The table lists 7 crystals that contain gallium. For each one it gives the mean nearest-neighbour distance and formation energy. All values were calculated with PBE in VASP 6.6.1.

\begin{tabular}{lrr}
\hline
crystal & mean nearest-neighbour distance (Å) & formation energy (eV/atom) \\
\hline
ScGa2As3 (Cm) & 2.518 & -0.46 \\
GaCuBS4 (I-4) & 2.048 & -0.39 \\
Al6GaBiAs6 (R3m) & 2.499 & -0.36 \\
GaNi2Ru (Heusler) & 2.536 & 0.00 \\
Al4Ga (I4/mmm) & 2.854 & 0.01 \\
Ga4BiSb3 (I4mm) & 2.856 & 0.03 \\
GaIn2BSb4 (R3m) & 2.598 & 0.19 \\
\hline
\end{tabular}

Crystals with a higher formation energy tend to have a larger mean nearest-neighbour distance as well. The trend is not strict. For GaCuBS4 the formation energy is -0.39 eV/atom, for ScGa2As3 it is -0.46 eV/atom. So GaCuBS4 has the higher formation energy. But the mean nearest-neighbour distance of GaCuBS4 (2.048 Å) is smaller than that of ScGa2As3 (2.518 Å). Of all crystals in the table, Ga4BiSb3 has the largest mean nearest-neighbour distance (2.856 Å). GaCuBS4 has the smallest mean nearest-neighbour distance (2.048 Å).